# Calculated change in volume per atom, distance to the site's neighbours, gap between filled and empty levels and substitution energy of point defects in crystals that contain bismuth

Unnamed-code calculations at the PBEsol level gave the change in volume per atom, distance to the site's neighbours, gap between filled and empty levels and substitution energy of 10 point defects in crystals that contain bismuth shown in the table.

```json
[
  {"crystal": "YBi2BrO4", "crystal structure": "P4/mmm", "defect": "I-doped, cell of 32 atoms", "change in volume (%)": 1.69, "mean distance to neighbours (Å)": 3.67, "gap between filled and empty levels (eV)": 1.23, "substitution energy (eV)": 0.5},
  {"crystal": "Sr2Ca2BiSbO", "crystal structure": "I4mm", "defect": "P-doped, cell of 35 atoms", "change in volume (%)": -1.92, "mean distance to neighbours (Å)": 3.22, "gap between filled and empty levels (eV)": 0.72, "substitution energy (eV)": -0.3},
  {"crystal": "Li3Bi", "crystal structure": "Fm-3m", "defect": "Pb-doped, cell of 32 atoms", "change in volume (%)": 6.07, "mean distance to neighbours (Å)": 3.13, "gap between filled and empty levels (eV)": 0.00, "substitution energy (eV)": 2.1},
  {"crystal": "SrAgBiSe3", "crystal structure": "P2_1/m", "defect": "Sb-doped, cell of 24 atoms", "change in volume (%)": -0.75, "mean distance to neighbours (Å)": 2.89, "gap between filled and empty levels (eV)": 0.80, "substitution energy (eV)": 0.4},
  {"crystal": "GaInBiAs", "crystal structure": "R3m", "defect": "Pb-doped, cell of 28 atoms", "change in volume (%)": 1.62, "mean distance to neighbours (Å)": 2.86, "gap between filled and empty levels (eV)": 0.00, "substitution energy (eV)": 0.9},
  {"crystal": "MoBi6O12", "crystal structure": "R-3", "defect": "S-doped, cell of 38 atoms", "change in volume (%)": 4.67, "mean distance to neighbours (Å)": 2.58, "gap between filled and empty levels (eV)": 1.61, "substitution energy (eV)": 2.9},
  {"crystal": "TaBiO4", "crystal structure": "P-1", "defect": "Ge-doped, cell of 24 atoms", "change in volume (%)": -0.58, "mean distance to neighbours (Å)": 2.40, "gap between filled and empty levels (eV)": 0.52, "substitution energy (eV)": 1.4},
  {"crystal": "Bi2SeO2", "crystal structure": "I4/mmm", "defect": "In-doped, cell of 25 atoms", "change in volume (%)": -1.15, "mean distance to neighbours (Å)": 2.25, "gap between filled and empty levels (eV)": 0.69, "substitution energy (eV)": 0.0},
  {"crystal": "Al4Bi2O9", "crystal structure": "Pbam", "defect": "Sb-doped, cell of 30 atoms", "change in volume (%)": -0.51, "mean distance to neighbours (Å)": 2.12, "gap between filled and empty levels (eV)": 2.64, "substitution energy (eV)": -0.2},
  {"crystal": "GaBiTeO6", "crystal structure": "P312", "defect": "Zn-doped, cell of 54 atoms", "change in volume (%)": -0.27, "mean distance to neighbours (Å)": 2.06, "gap between filled and empty levels (eV)": 0.00, "substitution energy (eV)": 2.7}
]
```

S-doped MoBi6O12 has the highest substitution energy (2.9 eV) and P-doped Sr2Ca2BiSbO the lowest (−0.3 eV). For most crystals in the table, a larger change in volume per atom corresponds to a higher substitution energy. One exception is I-doped YBi2BrO4. Its change in volume per atom is larger than that of Ge-doped TaBiO4 (1.69 % against −0.58 %), but its substitution energy, 0.5 eV, is lower than that of Ge-doped TaBiO4, 1.4 eV.